Table of gap between filled and empty levels, maximum atomic spin moment and distance to the site's neighbours for point defects in crystals that contain titanium

Below are 8 point defects in crystals that contain titanium with their gap between filled and empty levels, maximum atomic spin moment and distance to the site's neighbours, each calculated with r2SCAN using the unnamed plane-wave code.

```
crystal    crystal structure                             defect  gap between filled and empty levels (eV)  max. spin moment of an atom (μB)  mean distance to neighbours (Å)
ZrTiP2Cl2                  –  Bi-doped, sheet, cell of 36 atoms                                      0.31                              0.09                            2.946
BaTiO3                   R3m         Rb-doped, cell of 45 atoms                                      0.00                              0.04                            2.886
TiZnO3                   R3c         As-doped, cell of 40 atoms                                      0.86                              0.34                            2.407
Sr3Ti2O7              I4/mmm         In-doped, cell of 48 atoms                                      0.00                              0.11                            2.093
ZrTi3O8                 C222          N-doped, cell of 36 atoms                                      1.42                              0.61                            2.077
Ti3SnO8                 Immm                            12.5% N                                      1.02                              0.66                            2.064
Ba2ZrTiO6              Fm-3m          V-doped, cell of 40 atoms                                      0.72                              0.69                            2.013
TiO2                    Pbcn                             25% Ga                                      0.44                              0.41                            1.980
```

A larger distance to the site's neighbours generally goes along with a smaller maximum atomic spin moment in this table, although the trend is not strict. Ti3SnO8 with 12.5% N runs against this trend. Its distance to the site's neighbours is larger than that of TiO2 with 25% Ga (2.064 Å against 1.980 Å), yet its maximum atomic spin moment is larger (0.66 μB against 0.41 μB). Of all entries, Bi-doped ZrTiP2Cl2 has the largest distance to the site's neighbours (2.946 Å) and TiO2 with 25% Ga the smallest distance to the site's neighbours (1.980 Å). The distance to the site's neighbours hardly differs between V-doped Ba2ZrTiO6 and TiO2 with 25% Ga, at 2.013 Å and 1.980 Å, while the maximum atomic spin moment differs clearly, at 0.69 μB and 0.41 μB.